# Calculated band gap and density of crystals of three elements

For 7 crystals of three elements, the table lists band gap and density as calculated at the mBEEF level in VASP 6.6.1.

| crystal | structure | band gap (eV) | density (g/cm³) |
|---|---|---|---|
| Li3PO4 | Pmn2_1 | 7.31 | 2.5 |
| Ca4ClF7 | Pm | 6.77 | 2.8 |
| Al2GaP3 | I-4m2 | 2.17 | 2.9 |
| GaAlP2 | R3m | 2.08 | 3.2 |
| Al10WMo | P321 | 0.00 | 5.1 |
| Zr2CN | P4/mmm | 0.00 | 7.0 |
| HfTaO4 | P-42_1m | 0.00 | 9.8 |

Crystals with a larger band gap mostly have a lower density.